Values of band gaps for crystals that contain magnesium

Calculated band gaps are given here for 7 crystals that contain magnesium. The method is r2SCAN, and the program is VASP. These calculations start from structures relaxed with PBEsol. No calculation enters the mean atomic mass. It is fixed by the composition.

```
crystal            mean atomic mass (u)  band gap (eV)
MgSO4 (Cmcm)                       20.1          6.485
Mg3Zn5SeS7 (P3m1)                  44.0          2.348
MgSiN2 (R3m)                       20.1          2.024
Mg2ZnCdS4 (C2/m)                   44.3          1.851
Mg4CuAs3 (P-6m2)                   48.2          0.000
MgAg2 (Cmcm)                       80.0          0.000
MgFeO2 (P4/mmm)                    28.0          0.000
```

Crystals that contain sulfur number 3. Their band gap averages 3.561 eV. The rest average 0.506 eV. In most pairs of crystals, the one with the larger band gap has the lower mean atomic mass. One exception is Mg2ZnCdS4. Its band gap of 1.851 eV exceeds the 0.000 eV of MgFeO2. Its mean atomic mass, 44.3 u, is nevertheless higher than the 28.0 u of MgFeO2.